Calculated band gaps of crystals with the wurtzite structure

The band gaps in this table rest on calculations with WC in FLEUR and cover 10 crystals with the wurtzite structure. The calculations use crystal structures relaxed beforehand with another method, PBEsol. The mean atomic mass does not come from the calculations. It follows from the formula.

```
crystal  mean atomic mass (u)  band gap (eV)
MgO                        20          3.368
MgS                        28          3.303
MgSe                       52          2.502
MgTe                       76          2.377
AlP                        29          1.835
SnC                        65          0.934
SiGe                       50          0.364
MoN                        55          0.000
BiAs                      142          0.000
HgTe                      164          0.000
```

In most pairs of crystals, the one with the higher mean atomic mass has the smaller band gap. MgTe runs against this trend. Its mean atomic mass is higher than that of SiGe (76 u against 50 u), yet its band gap is larger (2.377 eV against 0.364 eV). MgSe and AlP also break the tendency. The mean atomic mass of MgSe is higher (52 u against 29 u), but its band gap is larger, at 2.502 eV against 1.835 eV. The band gap drops steadily along MgO 3.368 eV, MgS 3.303 eV, MgSe 2.502 eV, MgTe 2.377 eV, where a single element descends its group.

Measured band gaps are usually larger than those that WC gives.